Single layers: mean nearest-neighbour distance and work function

The table lists the mean nearest-neighbour distance and work function of 14 single layers. All values were calculated with rev-vdW-DF2 in Quantum ESPRESSO.

| crystal | mean nearest-neighbour distance (Å) | work function (eV) |
|---|---|---|
| Ta2Te | 2.88 | 4.08 |
| TiTe2 | 2.77 | 5.00 |
| YCl | 2.77 | 4.97 |
| MoTe2 | 2.73 | 4.69 |
| TaSn3Se8 | 2.65 | 5.82 |
| PtTe | 2.63 | 4.84 |
| PtTeSe | 2.62 | 5.11 |
| NbWS4 | 2.43 | 6.07 |
| CuBr2 | 2.42 | 6.13 |
| VS2 | 2.34 | 5.67 |
| YCI | 2.25 | 4.57 |
| Si | 2.25 | 4.69 |
| GaCCl | 2.01 | 6.11 |
| C | 1.42 | 4.39 |

CuBr2 has the largest work function in the table, 6.13 eV. The smallest work function belongs to Ta2Te, with 4.08 eV. In this table, knowing the mean nearest-neighbour distance does not tell us much about the work function. Split the table in two. The 5 crystals that contain tellurium have a mean work function of 4.74 eV. The rest have 5.38 eV.